This table holds calculated band gap and minimum optical phonon frequency for 11 crystals of space group Fd-3m, obtained with PBEsol in the unnamed plane-wave code.

```
crystal   band gap (eV)  min. optical phonon at Γ (cm⁻¹)
Si2Sb2O7           1.95                             -168
HfTe2              0.00                               51
SnS2               1.07                               58
ZrS2               0.28                               60
TiTe2              0.00                               75
AlIn               0.00                              100
Sn3N4              0.47                              100
Ge3N4              2.12                              149
MgAl               0.00                              163
V2C                0.00                              198
Si3N4              3.29                              309
```

In this set, the minimum optical phonon frequency did not follow the band gap in any recognisable pattern. Averaged over the 3 crystals that contain nitrogen, the minimum optical phonon frequency was 186 cm⁻¹, compared with 67 cm⁻¹ for the others. Band gaps calculated with PBEsol are usually smaller than measured ones. Any negative value in the table of phonon frequencies represented an imaginary frequency and showed that the structure was unstable in this form.